### Computed mean nearest-neighbour distance and surface energy in films that contain boron

Shown below are 12 films that contain boron with their mean nearest-neighbour distance and surface energy. All values were calculated with PET-OMat-S using UPET.

```
crystal	crystal structure	film	mean nearest-neighbour distance (Å)	surface energy (J/m²)
AlBN2(010)	Pmc2_1	20.1 Å	1.6644	2.75
B6P(10-11)	R-3m	9.5 Å	1.7564	3.16
Sc2BC2(110)	I4/mmm	4.7 Å	1.7755	1.16
EuB6(110)	Pm-3m	11.7 Å	1.8668	2.64
VCr3B3C(010)	Amm2	4.4 Å	1.9062	3.58
CoNiB2(001)	P2_1/m	16.0 Å	1.9364	2.09
Be2B(111)	antifluorite	7.9 Å	1.9378	1.46
Ti2BC(100)	P2_1/m	13.1 Å	2.0166	1.60
InBP2(11-20)	R3m	7.4 Å	2.0995	0.14
InBAsP(11-20)	P3m1	7.4 Å	2.1265	0.23
GaBSb2(11-20)	P3m1	7.9 Å	2.3768	0.36
In2BSb2P(11-20)	P3m1	4.2 Å	2.3846	0.29
```

Among these crystals, the mean nearest-neighbour distance is largest for In2BSb2P(11-20) and smallest for AlBN2(010), at 2.3846 Å and 1.6644 Å respectively. On the whole, the crystals whose surface energy is higher are those whose mean nearest-neighbour distance is smaller. The trend does not hold everywhere. Compared with Sc2BC2(110), CoNiB2(001) has a higher surface energy (2.09 J/m² against 1.16 J/m²), but its mean nearest-neighbour distance is larger (1.9364 Å against 1.7755 Å).